The values in the table are computed ones: the effective electron mass, elastic constant C44 and lattice parameter a of 8 crystals of space group P-4m2 that contain sulfur, from PBEsol runs in VASP.

```
crystal	electron mass (mₑ)	C44 (GPa)	a (Å)
ZnBeS2	0.4	60.7	3.589
Ga3CuP2S2	0.1	56.1	3.792
Al3CuAs2S2	0.2	45.7	3.886
CdZnS2	0.1	33.7	3.932
Zn2TeS	0.1	36.6	4.053
Mg3HgS4	0.2	26.3	4.060
MgCd3S4	0.2	26.2	4.101
Cd4TeS3	0.1	21.6	4.257
```

There is a tendency in the table: a higher elastic constant C44 mostly comes with a smaller lattice parameter a. Compare Zn2TeS with CdZnS2. Although Zn2TeS has a higher elastic constant C44 (36.6 GPa versus 33.7 GPa), its lattice parameter a is larger (4.053 Å versus 3.932 Å). For the 3 crystals that contain cadmium, the elastic constant C44 averages 27.2 GPa, compared with 45.1 GPa for all the others. Among these crystals, Cd4TeS3 has the lowest elastic constant C44, 21.6 GPa, while ZnBeS2 has the highest elastic constant C44, 60.7 GPa.